Here 8 point defects in crystals that contain arsenic appear with their distance to the site's neighbours, density of states near the Fermi level and change in volume per atom, each computed with PBEsol using GPAW 26.7.0.

```
crystal     crystal structure                      defect  mean distance to neighbours (Å)  DOS within 0.4 eV of the Fermi level (states/eV per atom)  change in volume (%)
MoAs                 P6_3/mmc                       25% P                           2.4442                                                      0.488                 -2.81
In3AsP2                 P-3m1  Si-doped, cell of 24 atoms                           2.7703                                                      0.454                  0.55
Rh4SbAs                  R-3m                       25% P                           2.4170                                                      0.424                 -1.06
TaWAs2                   Pmm2                    12.5% Nb                           2.5821                                                      0.404                 -0.01
ScAl2As3                P-6m2                    12.5% Pb                           2.8868                                                      0.344                  3.86
YAs                 rock salt  Ge-doped, cell of 32 atoms                           2.8822                                                      0.221                  0.04
CuAsS                    Pnma  Si-doped, cell of 24 atoms                           2.3371                                                      0.189                 -0.93
Ga2InSbAs2               P3m1                      25% Cd                           2.7295                                                      0.159                  1.79
```

The distance to the site's neighbours ranges from 2.3371 Å for Si-doped CuAsS to 2.8868 Å for ScAl2As3 with 12.5% Pb. The table shows a tendency for the change in volume per atom to increase with the distance to the site's neighbours.

Compare MoAs with 25% P with Si-doped CuAsS: MoAs with 25% P has the larger distance to the site's neighbours (2.4442 Å versus 2.3371 Å) but the smaller change in volume per atom (-2.81 % versus -0.93 %). Ge-doped YAs and Ga2InSbAs2 with 25% Cd also break the tendency: Ge-doped YAs has the larger distance to the site's neighbours (2.8822 Å against 2.7295 Å), yet its change in volume per atom is smaller than that of Ga2InSbAs2 with 25% Cd (0.04 % against 1.79 %). Compare ScAl2As3 with 12.5% Pb and Ge-doped YAs: similar distances to the site's neighbours (2.8868 Å, 2.8822 Å), clearly different changes in volume per atom (3.86 %, 0.04 %).